The table lists mean nearest-neighbour distance and surface energy for 7 films with (110) faces, calculated with MACE-MPA-0 in MACE 0.3.16.

| crystal | crystal structure | film | mean nearest-neighbour distance (Å) | surface energy (J/m²) |
|---|---|---|---|---|
| NiAsO4(110) | I4_1md | 13.2 Å | 1.8343 | 0.7 |
| AlPt(110) | CsCl type | 8.7 Å | 2.6032 | 0.8 |
| Nb(110) | bcc | 14.0 Å | 2.8726 | 2.1 |
| FeRu2Sn(110) | Heusler | 8.7 Å | 2.6402 | 1.6 |
| NiIrSi2(110) | Pmm2 | 8.9 Å | 2.3470 | 1.1 |
| CsI(110) | CsCl type | 16.5 Å | 4.0304 | 0.1 |
| Ni2AuIr(110) | Pmmm | 6.5 Å | 2.5573 | 1.5 |

No clear connection between surface energy and mean nearest-neighbour distance can be seen among these crystals. The highest surface energy in the table belongs to Nb(110) (2.1 J/m²), the lowest to CsI(110) (0.1 J/m²).